Mean nearest-neighbour distance and density of crystals that contain gallium

These are calculated values, not measured ones: mean nearest-neighbour distance and density for 16 crystals that contain gallium, computed with PET-MAD-S 1.6+D3(BJ) using UPET 0.3.1. The mean atomic mass is not a calculated result. It follows directly from the chemical formula.

```json
[
  {"crystal": "GaTlTeSe", "structure": "R3m", "mean nearest-neighbour distance (Å)": 2.66, "density (g/cm³)": 6.602, "mean atomic mass (u)": 120},
  {"crystal": "AlGaIn2As4", "structure": "P-42m", "mean nearest-neighbour distance (Å)": 2.50, "density (g/cm³)": 5.170, "mean atomic mass (u)": 78},
  {"crystal": "AlGa4Sb3AsP", "structure": "P1", "mean nearest-neighbour distance (Å)": 2.49, "density (g/cm³)": 5.090, "mean atomic mass (u)": 78},
  {"crystal": "GaInSbP", "structure": "Pmc2_1", "mean nearest-neighbour distance (Å)": 2.48, "density (g/cm³)": 5.258, "mean atomic mass (u)": 84},
  {"crystal": "Ga4TeSe3", "structure": "P3m1", "mean nearest-neighbour distance (Å)": 2.47, "density (g/cm³)": 5.172, "mean atomic mass (u)": 80},
  {"crystal": "AlGa4Sb3P2", "structure": "Cm", "mean nearest-neighbour distance (Å)": 2.47, "density (g/cm³)": 4.918, "mean atomic mass (u)": 73},
  {"crystal": "GaAs", "structure": "zinc blende", "mean nearest-neighbour distance (Å)": 2.44, "density (g/cm³)": 5.351, "mean atomic mass (u)": 72},
  {"crystal": "Ga8Se7S", "structure": "P3m1", "mean nearest-neighbour distance (Å)": 2.44, "density (g/cm³)": 4.945, "mean atomic mass (u)": 71},
  {"crystal": "GaInAsP", "structure": "Pmn2_1", "mean nearest-neighbour distance (Å)": 2.42, "density (g/cm³)": 5.053, "mean atomic mass (u)": 73},
  {"crystal": "GaInP2", "structure": "P3m1", "mean nearest-neighbour distance (Å)": 2.40, "density (g/cm³)": 4.523, "mean atomic mass (u)": 62},
  {"crystal": "Al2Ga3AsP4", "structure": "Cm", "mean nearest-neighbour distance (Å)": 2.36, "density (g/cm³)": 3.735, "mean atomic mass (u)": 46},
  {"crystal": "GaS", "structure": "R-3m", "mean nearest-neighbour distance (Å)": 2.33, "density (g/cm³)": 3.955, "mean atomic mass (u)": 51},
  {"crystal": "ZnAlGaS4", "structure": "I-4", "mean nearest-neighbour distance (Å)": 2.27, "density (g/cm³)": 3.359, "mean atomic mass (u)": 41},
  {"crystal": "GaN", "structure": "NiAs type", "mean nearest-neighbour distance (Å)": 2.12, "density (g/cm³)": 7.279, "mean atomic mass (u)": 42},
  {"crystal": "Ca3Ga2N4", "structure": "C2/c", "mean nearest-neighbour distance (Å)": 2.11, "density (g/cm³)": 4.324, "mean atomic mass (u)": 35},
  {"crystal": "Ga7InN8", "structure": "P3m1", "mean nearest-neighbour distance (Å)": 1.95, "density (g/cm³)": 6.306, "mean atomic mass (u)": 45}
]
```

There is a tendency for the mean nearest-neighbour distance to be larger where the mean atomic mass is higher. GaInSbP has a higher mean atomic mass than AlGaIn2As4 (84 u vs. 78 u), yet the mean nearest-neighbour distance of GaInSbP is smaller: 2.48 Å vs. 2.50 Å. Ga7InN8 sits at the low end with a mean nearest-neighbour distance of 1.95 Å, and GaTlTeSe at the high end with 2.66 Å.